### Computed density of states near the Fermi level, outward shift of the neighbours and defect formation energy for point defects in crystals that contain silicon

For 15 point defects in crystals that contain silicon, the density of states near the Fermi level, outward shift of the neighbours and defect formation energy given here were obtained from PBE calculations carried out with GPAW.

| crystal | crystal structure | defect | DOS within 0.4 eV of the Fermi level (states/eV per atom) | mean outward shift of neighbours (Å) | defect formation energy (eV) |
|---|---|---|---|---|---|
| ZrVSi | P4/nmm | Si vacancy, cell of 23 atoms | 0.7 | -0.010 | 4.158 |
| Si6GeC5 | Cm | Si-on-C antisite (site 5 of 5), cell of 24 atoms | 0.1 | 0.232 | 3.009 |
| SnGeSiC | P3m1 | Sn vacancy, cell of 35 atoms | 0.2 | 0.346 | 2.959 |
| Si4GeSnC4 | P3m1 | C vacancy (site 3 of 4), cell of 29 atoms | 0.2 | -0.190 | 2.804 |
| Si6Ge5C | P3m1 | Si vacancy (site 6 of 6), cell of 35 atoms | 0.2 | 0.316 | 2.761 |
| SiGe2Sn | P3m1 | Ge vacancy (site 2 of 4), cell of 31 atoms | 0.2 | -0.252 | 2.230 |
| W4Si7Ge | Amm2 | Si vacancy (site 3 of 5), cell of 23 atoms | 0.3 | -0.034 | 2.135 |
| Si4Ge2SnC3 | P3m1 | Si vacancy (site 3 of 4), cell of 29 atoms | 0.2 | 0.639 | 1.858 |
| NbSiC2 | R3m | C vacancy (3-fold site), cell of 27 atoms | 0.4 | 0.007 | 1.428 |
| CaZn2Si2 | Imm2 | Si vacancy (4-fold site), cell of 24 atoms | 0.3 | 0.009 | 0.543 |
| TiTaSi4 | P2_1/m | Si vacancy (site 4 of 4), cell of 23 atoms | 0.3 | -0.029 | 0.376 |
| ZrTiSi4 | Amm2 | Zr-on-Ti antisite, cell of 30 atoms | 0.3 | 0.053 | -0.165 |
| Si5Ge2SnC4 | P3m1 | Si-on-Ge antisite (3-fold site), cell of 36 atoms | 0.2 | -0.041 | -0.336 |
| Si2GeC | R3m | C-on-Ge antisite (site 1 of 2), cell of 32 atoms | 0.2 | -0.389 | -1.382 |
| SiGe2C | P3m1 | Ge-on-C antisite, cell of 36 atoms | 0.1 | 0.308 | -1.598 |

The outward shift of the neighbours and the density of states near the Fermi level show no clear relation to each other in this table. Of all the crystals in the table, the Si vacancy in Si4Ge2SnC3 shows the largest outward shift of the neighbours (0.639 Å) and the C-on-Ge antisite in Si2GeC the smallest (-0.389 Å). Each defect is taken as neutral, and its energy is referred to the pure elements as the source and sink of atoms.